Calculations with PBEsol in CP2K give the density of states near the Fermi level and maximum atomic spin moment of 10 point defects in crystals that contain oxygen. The table collects the results. The geometries were not relaxed with the same method. They had been relaxed with r2SCAN in advance.

| crystal | crystal structure | defect | DOS within 0.4 eV of the Fermi level (states/eV per atom) | max. spin moment of an atom (μB) |
|---|---|---|---|---|
| BaFeO3 | P6_3/mmc | Mn-doped, cell of 30 atoms | 0.20 | 3.816 |
| BaCoO3 | P6_3/mmc | Ba vacancy, cell of 29 atoms | 0.39 | 0.979 |
| Ba2MnMoO6 | Fm-3m | 25% Rb | 0.16 | 4.191 |
| CoPdO2 | R-3m | 25% Fe | 0.72 | 0.000 |
| Ti2O3 | R-3c | Mn-doped, cell of 40 atoms | 0.46 | 4.375 |
| CaRuO3 | Pnma | S-doped, cell of 40 atoms | 0.78 | 0.000 |
| Ba6Bi3O2 | I4/mmm | Mo-doped, cell of 33 atoms | 0.68 | 0.000 |
| Sr2TiNbO6 | P4/mmm | Mn-doped, cell of 40 atoms | 0.20 | 4.413 |
| Sr2ZrRuO6 | I4/m | 16.7% F | 0.37 | 0.795 |
| HfTi2VO8 | Cmm2 | Ga-doped, cell of 24 atoms | 0.15 | 1.032 |

Compare Mn-doped Ti2O3 and Mn-doped Sr2TiNbO6. Their maximum atomic spin moment is nearly the same, 4.375 μB and 4.413 μB. Their density of states near the Fermi level, however, differs clearly: 0.46 states/eV per atom and 0.20 states/eV per atom. The maximum atomic spin moment and the density of states near the Fermi level tend to move in opposite directions. Where the maximum atomic spin moment is larger, the density of states near the Fermi level is mostly lower. Not every pair follows this. Mn-doped Ti2O3 has a maximum atomic spin moment of 4.375 μB, and Ga-doped HfTi2VO8 one of 1.032 μB. The density of states near the Fermi level of Mn-doped Ti2O3 is higher, however, at 0.46 states/eV per atom compared with 0.15 states/eV per atom.